### Films with (010) faces: electron affinity, mean nearest-neighbour distance and minimum direct gap

Below are 14 films with (010) faces. For each one, the table shows the electron affinity, mean nearest-neighbour distance and minimum direct gap that come out of our r2SCAN calculations in the unnamed plane-wave code.

```
crystal	crystal structure	film	electron affinity (eV)	mean nearest-neighbour distance (Å)	minimum direct gap (eV)
Na2LiRh3O6(010)	C2/m	9.4 Å	3.45	2.055	0.250
Lu2YN3(010)	Immm	7.2 Å	2.66	2.325	0.564
CdPbAsP(010)	Cc	8.6 Å	4.49	2.588	0.664
Al2GaInSbAs3(010)	Cm	6.2 Å	4.71	2.489	0.728
PbO2(010)	Pbcn	5.9 Å	6.92	2.104	0.821
TiGeO4(010)	Cmmm	16.1 Å	6.44	1.875	1.506
Ga2O3(010)	Pbcn	7.5 Å	5.30	1.897	1.534
ZrGeO4(010)	Cmmm	13.4 Å	5.83	1.921	1.831
MgCd4Te4S(010)	Cm	9.1 Å	3.70	2.667	2.094
Mg2CdSe3(010)	Cc	6.3 Å	3.44	2.529	2.791
TiO2(010)	Pbca	9.3 Å	5.20	1.845	3.042
SiGeO4(010)	Cmmm	6.1 Å	4.99	1.769	3.341
Sc2TiSiO7(010)	Cm	4.3 Å	1.82	1.769	3.755
AlGaO3(010)	Cc	8.4 Å	3.67	1.724	3.776
```

Sorting by mean nearest-neighbour distance doesn't sort the crystals by electron affinity in any clear way. The electron affinity runs from 1.82 eV for Sc2TiSiO7(010) up to 6.92 eV for PbO2(010).